For 9 crystals of four elements I calculated the density and formation energy with PBEsol, using GPAW 26.7.0, and collected the results below. Mean atomic mass is listed for reference. It follows from the formula. These results don't show whether each crystal can be made. Some have only been described on paper.

```json
[
  {"crystal": "Nb2Cd3Sb2P2", "structure": "Cmm2", "density (g/cm³)": 6.29, "mean atomic mass (u)": 92.1, "formation energy (eV/atom)": 0.0997},
  {"crystal": "Al2In2Sb3As", "structure": "Cmm2", "density (g/cm³)": 5.03, "mean atomic mass (u)": 90.5, "formation energy (eV/atom)": -0.1324},
  {"crystal": "Al2Ga2Sb3As", "structure": "Pm", "density (g/cm³)": 4.84, "mean atomic mass (u)": 79.2, "formation energy (eV/atom)": -0.1513},
  {"crystal": "ScPb2BiO6", "structure": "P4/mmm", "density (g/cm³)": 9.01, "mean atomic mass (u)": 76.4, "formation energy (eV/atom)": -1.5979},
  {"crystal": "Sr2CeSnO6", "structure": "P4/mmm", "density (g/cm³)": 5.83, "mean atomic mass (u)": 53.0, "formation energy (eV/atom)": -2.6684},
  {"crystal": "Cs4MnNi3F12", "structure": "R-3m", "density (g/cm³)": 5.17, "mean atomic mass (u)": 49.5, "formation energy (eV/atom)": -2.2117},
  {"crystal": "Na4ReSN2", "structure": "P4/mmm", "density (g/cm³)": 4.22, "mean atomic mass (u)": 42.3, "formation energy (eV/atom)": -0.4093},
  {"crystal": "Na4Li2ZnGa2", "structure": "Cm", "density (g/cm³)": 2.46, "mean atomic mass (u)": 34.5, "formation energy (eV/atom)": -0.0067},
  {"crystal": "SrLiAl3P4", "structure": "P-43m", "density (g/cm³)": 2.47, "mean atomic mass (u)": 33.3, "formation energy (eV/atom)": -0.5298}
]
```

As a rule, though with exceptions, the density is higher where the mean atomic mass is higher. Al2In2Sb3As and ScPb2BiO6 go against this. Al2In2Sb3As has the higher mean atomic mass of the two (90.5 u against 76.4 u), yet its density is lower: 5.03 g/cm³ against 9.01 g/cm³. The atoms of Al2In2Sb3As take up more room than those of ScPb2BiO6 (29.9 Å³ against 14.1 Å³ per atom). That alone makes Al2In2Sb3As the less dense crystal, even though its atoms are heavier, because density is mean atomic mass over volume per atom. The highest density belongs to ScPb2BiO6 (9.01 g/cm³), the lowest to Na4Li2ZnGa2 (2.46 g/cm³).